Listed below are 6 crystals that contain carbon with their density of states at the Fermi level and net spin moment per atom. These are calculated values, obtained with r2SCAN in the unnamed code.

| crystal | DOS at the Fermi level (states/eV per atom) | net moment per atom (μB) |
|---|---|---|
| ErTaC2 (R-3m) | 1.5 | 0.74 |
| ErNbC2 (R-3m) | 1.5 | 0.74 |
| Fe4C (Pm-3m) | 0.7 | 2.13 |
| ErZrC2 (R-3m) | 0.5 | 0.75 |
| VSiC2 (P-4m2) | 0.4 | 0.25 |
| ErVC2 (R-3m) | 0.2 | 0.75 |

As far as this table shows, the net spin moment per atom gives no clear indication of the density of states at the Fermi level. The net spin moment per atom is 0.74 μB for ErTaC2 and 0.75 μB for ErZrC2, practically the same. The density of states at the Fermi level, by contrast, is 1.5 states/eV per atom and 0.5 states/eV per atom respectively. The largest net spin moment per atom belongs to Fe4C (2.13 μB), and the smallest net spin moment per atom to VSiC2 (0.25 μB).